### Calculated change in volume per atom and distance to the site's neighbours for manganese-doped crystals

This log entry collects the change in volume per atom and distance to the site's neighbours of 8 manganese-doped crystals, calculated at the SevenNet-0 level in SevenNet.

```
crystal   crystal structure                      defect  change in volume (%)  mean distance to neighbours (Å)
Al2O3                  R-3c  Mn-doped, cell of 40 atoms                 0.920                            2.005
MgZnO2               Pmn2_1  Mn-doped, cell of 32 atoms                 0.836                            2.083
TiNb2CN2              P-3m1  Mn-doped, cell of 24 atoms                -0.453                            2.189
GaMo4S8               F-43m  Mn-doped, cell of 26 atoms                -1.194                            2.561
ReW6                   C2/m  Mn-doped, cell of 28 atoms                -0.706                            2.668
Os                      hcp  Mn-doped, cell of 36 atoms                -0.713                            2.681
CdTe               wurtzite  Mn-doped, cell of 36 atoms                -0.793                            2.758
ZrHfV4                F-43m  Mn-doped, cell of 24 atoms                -3.004                            2.935
```

Range of change in volume per atom: from -3.004 % for Mn-doped ZrHfV4 up to 0.920 % for Mn-doped Al2O3. As a rule, though with exceptions, the change in volume per atom is smaller in crystals whose distance to the site's neighbours is larger. Not every pair follows the tendency. The distance to the site's neighbours of Mn-doped Os is larger than that of Mn-doped GaMo4S8 (2.681 Å versus 2.561 Å), while its change in volume per atom of -0.713 % is larger than the -1.194 % of Mn-doped GaMo4S8.